### Maximum atomic spin moment and formation energy calculated for crystals of four elements

The following table gives maximum atomic spin moment and formation energy for 16 crystals of four elements. The values were obtained with PBE+U, as implemented in VASP. The mean atomic mass is derived from the composition and does not depend on the calculations.

| crystal | max. spin moment of an atom (μB) | mean atomic mass (u) | formation energy (eV/atom) |
|---|---|---|---|
| MnNiCuO4 (Cmcm) | 3.15 | 34.5 | −1.176 |
| NiSbO2F2 (C2/c) | 1.82 | 41.7 | −1.927 |
| La3TiMn5O14 (P321) | 4.26 | 41.9 | −2.705 |
| SrGd2Tl2P4 (Pnnm) | 6.87 | 103.9 | −0.797 |
| Ba4La2Ni6O13 (Fmmm) | 1.77 | 55.5 | −2.234 |
| Ca2CrNiO5 (Ima2) | 2.29 | 30.1 | −2.381 |
| K2EuZnSb2 (Pmc2_1) | 6.74 | 89.8 | −0.580 |
| NaV3Fe2O8 (R3m) | 4.28 | 29.7 | −2.149 |
| Gd2Ga6Au2Si3 (I4mm) | 6.93 | 93.2 | −0.313 |
| Ca2FeB2O6 (P2_1/c) | 3.74 | 23.1 | −2.920 |
| Ti2NiAgF11 (C2/m) | 1.86 | 31.4 | −3.091 |
| YFeRe2O8 (P2/c) | 3.71 | 53.8 | −2.309 |
| Li2VOF5 (P3_1) | 0.00 | 19.5 | −2.956 |
| K4CoNi3F12 (Im-3m) | 2.78 | 31.0 | −2.673 |
| Eu2Mn3Cu9P7 (Pm) | 6.68 | 59.9 | −0.402 |
| RbKMnF4 (P4/mmm) | 4.66 | 36.5 | −3.004 |

Gd2Ga6Au2Si3 shows the highest formation energy in the table, −0.313 eV/atom, while Ti2NiAgF11 shows the lowest, −3.091 eV/atom. In general, the mean atomic mass is higher where the formation energy is higher. NaV3Fe2O8 and La3TiMn5O14 run against this tendency. The formation energy is −2.149 eV/atom for NaV3Fe2O8 and −2.705 eV/atom for La3TiMn5O14, but the mean atomic mass of NaV3Fe2O8, 29.7 u, is lower than that of La3TiMn5O14, 41.9 u. Of the crystals in the table, 5 contain fluorine. Their mean formation energy is −2.730 eV/atom, while the others average −1.633 eV/atom.